Computed density of states near the Fermi level and defect formation energy for point defects in crystals that contain tellurium

For 10 point defects in crystals that contain tellurium, the density of states near the Fermi level and defect formation energy were calculated with r2SCAN, using VASP 6.6.1, and are collected in the table.

| crystal | crystal structure | defect | DOS within 0.4 eV of the Fermi level (states/eV per atom) | defect formation energy (eV) |
|---|---|---|---|---|
| Sn4TeSe2S5 | Cm | S vacancy (site 4 of 4), cell of 23 atoms | 0.104 | 1.555 |
| In4Te3O3 | Cm | H interstitial, cell of 31 atoms | 0.181 | 0.288 |
| Re3MoTe4S4 | R3m | Mo-on-Te antisite (next to 3 Re), cell of 48 atoms | 0.262 | 2.974 |
| SnSb2Te2S2 | R-3m | Te vacancy, cell of 27 atoms | 0.359 | -0.250 |
| RuTe2 | Pa-3 | Ru vacancy, cell of 23 atoms | 0.386 | 1.329 |
| InTe | rock salt | In-on-Te antisite, cell of 32 atoms | 0.394 | -0.061 |
| Nb3Te4 | P6_3/m | Te vacancy (6-fold site), cell of 27 atoms | 0.406 | 1.932 |
| La2BiTe | I4_1/amd | Bi-on-Te antisite, cell of 32 atoms | 0.454 | 1.020 |
| Y8SbAs3Te4 | R-3m | Y interstitial, cell of 33 atoms | 0.455 | 4.788 |
| Y4TeSe2 | R-3m | Y vacancy (6-fold site), cell of 27 atoms | 0.607 | 0.889 |

Within this set, the density of states near the Fermi level and the defect formation energy vary without a clear connection. The crystals the Bi-on-Te antisite in La2BiTe and the Y interstitial in Y8SbAs3Te4 have nearly the same density of states near the Fermi level (0.454 states/eV per atom and 0.455 states/eV per atom) but clearly different values of defect formation energy (1.020 eV and 4.788 eV). The defects are neutral, and their energies are given for atoms exchanged with the pure elements.